We calculated the Young's modulus, Poisson's ratio and formation energy of 8 crystals of space group P6_3/mmc with PET-OMat-S, using UPET 0.3.1. The results are summarized in the table.

```
crystal,Young's modulus (GPa),Poisson's ratio,formation energy (eV/atom)
VCrN2,580,0.1853,-0.9036
Nb2AlN,208,0.3104,-0.7047
NbW2C3,199,0.3712,-0.0504
TiRe2,145,0.4071,-0.2242
LaZnSi,131,0.2049,-0.6515
GdCuSb,111,0.2353,-0.7166
YGaAu,106,0.2882,-0.8104
Na3Bi,24,0.2571,-0.3695
```

- Among these crystals, NbW2C3 has the highest formation energy (-0.0504 eV/atom) and VCrN2 the lowest (-0.9036 eV/atom).
- On the whole, the Poisson's ratio and the formation energy rise together: a higher Poisson's ratio mostly goes with a higher formation energy.
- One exception is YGaAu. Its Poisson's ratio of 0.2882 is higher than the 0.2049 of LaZnSi, but its formation energy, -0.8104 eV/atom, is lower than that of LaZnSi, -0.6515 eV/atom.